For 9 crystals of space group I4/mmm that contain magnesium, we calculated band gap and density with PBEsol in Quantum ESPRESSO. The results are in the table.

| crystal | band gap (eV) | density (g/cm³) |
|---|---|---|
| MgAg6 | 0.000 | 9.4 |
| Mg2CdPbF8 | 3.748 | 5.7 |
| Mg5Zn3O8 | 2.000 | 4.9 |
| Ba2MgN2 | 0.000 | 4.7 |
| Mg4CuO5 | 0.000 | 4.3 |
| MgN2 | 0.000 | 3.0 |
| K2MgF4 | 6.599 | 2.9 |
| CaMg2 | 0.000 | 1.8 |
| K2MgH4 | 3.355 | 1.7 |

The highest density is found for MgAg6 (9.4 g/cm³), the lowest density for K2MgH4 (1.7 g/cm³). Sorted by density, the crystals show no clear pattern in band gap.